For 11 point defects in crystals that contain oxygen, the maximum gap near the Fermi level and maximum atomic spin moment were calculated with r2SCAN+rVV10 using the unnamed code, and the results are collected below. The geometries come from a prior relaxation with r2SCAN.

| crystal | crystal structure | defect | max. gap near the Fermi level (eV) | max. spin moment of an atom (μB) |
|---|---|---|---|---|
| KPd2O3 | R-3m | Sr-doped, cell of 48 atoms | 0.230 | 0.19 |
| Na2NiO2 | Immm | Na-on-Ni antisite, cell of 35 atoms | 1.320 | 0.21 |
| NbSbO4 | Pna2_1 | Nb interstitial, cell of 49 atoms | 0.787 | 0.28 |
| ScZn3GaO6 | R3m | Zn vacancy (site 3 of 3), cell of 32 atoms | 2.137 | 0.44 |
| Na2SO4 | Fddd | N-doped, cell of 28 atoms | 3.432 | 0.46 |
| ZrHf3O8 | I-42m | Hf vacancy (site 1 of 2), cell of 23 atoms | 3.263 | 0.74 |
| Ga2O3 | C2/m | Ga vacancy (4-fold site), cell of 29 atoms | 1.746 | 0.77 |
| CaMo2PbO8 | I-4 | Mo vacancy (site 2 of 2), cell of 23 atoms | 1.298 | 0.80 |
| Sr2CrClO4 | Pbcm | C interstitial, cell of 33 atoms | 1.265 | 1.33 |
| CaV2O5 | Pmmn | Fe-doped, cell of 32 atoms | 0.313 | 3.74 |
| BiFeO3 | R3c | O vacancy, cell of 39 atoms | 0.841 | 3.74 |

The values of maximum gap near the Fermi level scatter without a clear dependence on maximum atomic spin moment.